10 crystals of space group I-42d were calculated with LDA in VASP. The table gives their band gaps. All geometries come from a prior relaxation with PBE. Unlike the other columns, mean atomic mass follows directly from the formula.

\begin{tabular}{lrr}
\hline
crystal & mean atomic mass (u) & band gap (eV) \\
\hline
AlAgSe2 & 73.20 & 0.91 \\
LiInSe2 & 69.93 & 1.38 \\
AlCuS2 & 38.66 & 1.54 \\
InAgSe2 & 95.16 & 0.00 \\
HfS2 & 80.87 & 2.31 \\
AlCuSe2 & 62.12 & 0.74 \\
GeSnN2 & 54.84 & 0.00 \\
KInSe2 & 77.97 & 1.20 \\
GeSe2 & 76.86 & 1.48 \\
LiInTe2 & 94.24 & 1.26 \\
\hline
\end{tabular}

In this set, mean atomic mass shows no clear dependence on band gap.